# Computed densities of states near the Fermi level of selected crystals that contain vanadium

For 14 crystals that contain vanadium, the densities of states near the Fermi level given below were obtained from SCAN calculations performed in VASP. Geometries were taken from a prior relaxation with PBEsol. The column for mean atomic mass is derived from the formula and does not depend on the calculations.

```
crystal	structure	mean atomic mass (u)	DOS within 0.2 eV of the Fermi level (states/eV per atom)
VSiC2	P6_3mc	25.76	0.463
SrVO3	cubic perovskite	37.31	0.291
V3Si	Pm-3n	45.23	1.417
V2GeO	Cmmm	47.63	0.586
VSnS4	Cmmm	49.65	0.273
LuVO3	cubic perovskite	54.78	0.579
TaVS5	Pm	56.03	0.402
Nb2VWC4	Pmm2	58.58	0.627
MgV3Cu3Pd	P4mm	59.27	0.565
CsV2P2	I4/mmm	59.35	0.777
Nb2VRu3Si3	Amm2	69.36	0.773
V3InCu3Pd	P4mm	70.59	0.731
VPtSiGe	Pm	86.68	0.559
HfTaVC2	R3m	86.88	0.367
```

Within the present data, the mean atomic mass gives no clear indication of the density of states near the Fermi level. The density of states near the Fermi level ranges from 0.273 states/eV per atom for VSnS4 to 1.417 states/eV per atom for V3Si. For the 4 crystals that contain silicon, the density of states near the Fermi level averages 0.803 states/eV per atom. The other crystals average 0.520 states/eV per atom.

Not all of these crystals are necessarily accessible. Calculations of this kind do not decide the question, and some crystals exist only on paper.